**Calculated degree of spin polarisation near the Fermi level and lattice parameter a for crystals of space group Pmmm that contain platinum**

Calculations with PBE in SIESTA 5.4.2 gave the degree of spin polarisation near the Fermi level and lattice parameter a for 11 crystals of space group Pmmm that contain platinum, which are tabulated below.

| crystal | degree of spin polarisation (%) | a (Å) |
|---|---|---|
| Fe2NiPt | 52.0 | 2.66 |
| FePd2Pt | 40.6 | 2.75 |
| LiFeNiPt | 63.8 | 3.29 |
| CoNiCuPt | 72.9 | 3.62 |
| MnNiPtRu | 31.4 | 3.62 |
| Co2Ni4PdPt | 79.9 | 3.63 |
| CoNiPdPt | 73.1 | 3.65 |
| Fe2Ni4PdPt | 60.6 | 3.67 |
| Mn2Ni4PdPt | 7.2 | 3.69 |
| FeNiAuPt | 69.4 | 3.73 |
| NiPtRhRu | 9.6 | 3.78 |

The lattice parameter a ranged from 2.66 Å for Fe2NiPt to 3.78 Å for NiPtRhRu. The values gave no indication of a clear link between the degree of spin polarisation near the Fermi level and the lattice parameter a. For the 5 crystals that contain iron, the mean lattice parameter a came to 3.22 Å. For the remaining crystals it came to 3.67 Å.